We calculate the maximum gap near the Fermi level and maximum atomic spin moment of 6 point defects in crystals that contain scandium with r2SCAN+rVV10 in VASP 6.6.1, and the following table reports the results. We take the crystal structures from relaxations carried out beforehand with PBEsol.

```
crystal,crystal structure,defect,max. gap near the Fermi level (eV),max. spin moment of an atom (μB)
ScAlN2,Cmmm,"Al vacancy, +1.6% biaxial strain in the (110) plane, cell of 31 atoms",1.1,0.07
ScGaIn2N4,P3m1,"Cd-doped, cell of 32 atoms",1.0,0.19
ScInN2,R-3m,"Pb-doped, −2% biaxial strain in the (0001) plane, cell of 28 atoms",0.9,0.20
ScAl7N8,Cm,14.3% Hg,2.2,0.21
ScBO3,R-3c,"Ge-doped, cell of 40 atoms",2.7,0.37
ScAl3O6,R3,"Sc vacancy, cell of 39 atoms",5.0,0.49
```

The Sc vacancy in ScAl3O6 shows the largest maximum atomic spin moment in the table (0.49 μB), while the Al vacancy in ScAlN2 shows the smallest (0.07 μB). The maximum atomic spin moment and the maximum gap near the Fermi level largely move together: where the maximum atomic spin moment is larger, the maximum gap near the Fermi level is usually larger too. One exception concerns Pb-doped ScInN2 and the Al vacancy in ScAlN2: Pb-doped ScInN2 has the larger maximum atomic spin moment, 0.20 μB compared with 0.07 μB, but its maximum gap near the Fermi level, 0.9 eV, is smaller than the 1.1 eV of the Al vacancy in ScAlN2.